### Calculated surface energy, density of states near the Fermi level and mean nearest-neighbour distance of films that contain tantalum

I've put the surface energy, density of states near the Fermi level and mean nearest-neighbour distance of 13 films that contain tantalum into the table below. The figures come from PBEsol calculations run in Quantum ESPRESSO 7.5.

```json
[
  {"crystal": "TiTa2C3(001)", "crystal structure": "Immm", "film": "14.0 Å", "surface energy (J/m²)": 4.024, "DOS within 0.2 eV of the Fermi level (states/eV per atom)": 0.32, "mean nearest-neighbour distance (Å)": 2.16},
  {"crystal": "TiTa(010)", "crystal structure": "Cmmm", "film": "11.5 Å", "surface energy (J/m²)": 2.296, "DOS within 0.2 eV of the Fermi level (states/eV per atom)": 1.80, "mean nearest-neighbour distance (Å)": 2.72},
  {"crystal": "TaNb2Ru9(0001)", "crystal structure": "P-3m1", "film": "20.0 Å", "surface energy (J/m²)": 2.588, "DOS within 0.2 eV of the Fermi level (states/eV per atom)": 1.08, "mean nearest-neighbour distance (Å)": 2.67},
  {"crystal": "Ta2Co9W(0001)", "crystal structure": "R-3m", "film": "12.3 Å", "surface energy (J/m²)": 3.176, "DOS within 0.2 eV of the Fermi level (states/eV per atom)": 1.31, "mean nearest-neighbour distance (Å)": 2.45},
  {"crystal": "TaNbW2Mo2(010)", "crystal structure": "Amm2", "film": "9.0 Å", "surface energy (J/m²)": 3.063, "DOS within 0.2 eV of the Fermi level (states/eV per atom)": 0.72, "mean nearest-neighbour distance (Å)": 2.70},
  {"crystal": "TiTaSi2Ge2(100)", "crystal structure": "C2", "film": "8.5 Å", "surface energy (J/m²)": 1.895, "DOS within 0.2 eV of the Fermi level (states/eV per atom)": 0.56, "mean nearest-neighbour distance (Å)": 2.58},
  {"crystal": "TaN(11-20)", "crystal structure": "WC type", "film": "8.8 Å", "surface energy (J/m²)": 3.480, "DOS within 0.2 eV of the Fermi level (states/eV per atom)": 0.50, "mean nearest-neighbour distance (Å)": 2.14},
  {"crystal": "Ti2TaAl3(110)", "crystal structure": "Pmmm", "film": "9.2 Å", "surface energy (J/m²)": 1.972, "DOS within 0.2 eV of the Fermi level (states/eV per atom)": 0.94, "mean nearest-neighbour distance (Å)": 2.75},
  {"crystal": "TiTaC2(10-10)", "crystal structure": "R-3m", "film": "5.4 Å", "surface energy (J/m²)": 4.204, "DOS within 0.2 eV of the Fermi level (states/eV per atom)": 0.64, "mean nearest-neighbour distance (Å)": 2.01},
  {"crystal": "TaGe2(0001)", "crystal structure": "P6_222", "film": "13.5 Å", "surface energy (J/m²)": 2.006, "DOS within 0.2 eV of the Fermi level (states/eV per atom)": 0.63, "mean nearest-neighbour distance (Å)": 2.61},
  {"crystal": "TiTaSi4(010)", "crystal structure": "Amm2", "film": "5.3 Å", "surface energy (J/m²)": 2.162, "DOS within 0.2 eV of the Fermi level (states/eV per atom)": 0.64, "mean nearest-neighbour distance (Å)": 2.49},
  {"crystal": "Ta2WN3(10-10)", "crystal structure": "P-62m", "film": "13.4 Å", "surface energy (J/m²)": 2.747, "DOS within 0.2 eV of the Fermi level (states/eV per atom)": 0.39, "mean nearest-neighbour distance (Å)": 2.02},
  {"crystal": "Ta2AsP(010)", "crystal structure": "Imm2", "film": "10.2 Å", "surface energy (J/m²)": 2.846, "DOS within 0.2 eV of the Fermi level (states/eV per atom)": 0.52, "mean nearest-neighbour distance (Å)": 2.51}
]
```

Broadly, the higher the surface energy, the smaller the mean nearest-neighbour distance, though the rule is not strict. The trend breaks down for TaNbW2Mo2(010) and TiTaSi4(010). Although TaNbW2Mo2(010) has the higher surface energy of the two (3.063 J/m² and 2.162 J/m²), its mean nearest-neighbour distance is larger than that of TiTaSi4(010) (2.70 Å and 2.49 Å). Comparing TiTa(010) with TiTaSi2Ge2(100) turns up another exception. The surface energy of TiTa(010) is higher at 2.296 J/m², against 1.895 J/m² for TiTaSi2Ge2(100), whereas its mean nearest-neighbour distance is larger, at 2.72 Å against 2.58 Å. Of all the crystals here, Ti2TaAl3(110) has the largest mean nearest-neighbour distance (2.75 Å) and TiTaC2(10-10) the smallest (2.01 Å).